### Volume per atom, density and minimum direct gap for a set of crystals with the antifluorite structure

For 6 crystals with the antifluorite structure, the table gives volume per atom, density and minimum direct gap as calculated with LAK in VASP 6.6.1.

```
crystal  volume per atom (Å³)  density (g/cm³)  minimum direct gap (eV)
Li2O                      7.8            2.120                      6.8
Mg2Si                    21.0            2.023                      2.8
Na2O                     13.8            2.481                      2.7
Rb2Te                    52.6            3.140                      2.3
Rb2O                     26.1            3.958                      2.3
Mg2Ge                    21.7            3.090                      2.0
```

The volume per atom is largest for Rb2Te and smallest for Li2O, at 52.6 Å³ and 7.8 Å³. Crystals with a higher density mostly have a larger volume per atom as well. Li2O and Mg2Si run against this: Li2O has the higher density (2.120 g/cm³ against 2.023 g/cm³), yet its volume per atom is smaller (7.8 Å³ against 21.0 Å³). Dividing the mean atomic mass (in u) by the volume per atom (in Å³) and multiplying by 1.6605 gives the density in g/cm³.